### Crystals that contain tungsten: calculated Fermi velocity and density of states near the Fermi level

Below we give the Fermi velocity and density of states near the Fermi level for 12 crystals that contain tungsten, as calculated with LDA (VWN) in FLEUR. The crystal structures come from a prior relaxation with PBEsol. Unlike the other columns, the mean atomic mass is not a calculated result. It follows from the formula alone.

<table>
<tr><th>crystal</th><th>mean atomic mass (u)</th><th>mean Fermi velocity (×10⁵ m/s)</th><th>DOS within 0.2 eV of the Fermi level (states/eV per atom)</th></tr>
<tr><td>W2Mo (I4/mmm)</td><td>155</td><td>7.1</td><td>0.54</td></tr>
<tr><td>WP (WC type)</td><td>107</td><td>6.8</td><td>0.38</td></tr>
<tr><td>TiWC2 (P-6m2)</td><td>64</td><td>6.1</td><td>0.37</td></tr>
<tr><td>CuW (R-3m)</td><td>124</td><td>5.7</td><td>0.62</td></tr>
<tr><td>WC (WC type)</td><td>98</td><td>5.3</td><td>0.15</td></tr>
<tr><td>HfW (CsCl type)</td><td>181</td><td>5.1</td><td>1.53</td></tr>
<tr><td>TiAlW2 (P4/mmm)</td><td>111</td><td>4.0</td><td>0.69</td></tr>
<tr><td>NiW (P4/mmm)</td><td>121</td><td>4.0</td><td>0.91</td></tr>
<tr><td>TiCuRuW (P4mm)</td><td>99</td><td>3.2</td><td>0.73</td></tr>
<tr><td>Fe3W (Cu3Au type)</td><td>88</td><td>2.7</td><td>1.32</td></tr>
<tr><td>TiNiCuW (P4mm)</td><td>88</td><td>2.6</td><td>0.76</td></tr>
<tr><td>TiCuIrW (P4mm)</td><td>122</td><td>2.3</td><td>0.80</td></tr>
</table>

The highest Fermi velocity belongs to W2Mo (7.1 ×10⁵ m/s) and the lowest Fermi velocity to TiCuIrW (2.3 ×10⁵ m/s). The density of states near the Fermi level and the Fermi velocity run in opposite directions: where the density of states near the Fermi level is higher, the Fermi velocity is usually lower. The trend does not hold for HfW and TiNiCuW. Although the density of states near the Fermi level of HfW is higher (1.53 states/eV per atom against 0.76 states/eV per atom), its Fermi velocity is higher (5.1 ×10⁵ m/s against 2.6 ×10⁵ m/s).

Whether all of these crystals can be prepared remains open from such calculations, since some exist only on paper.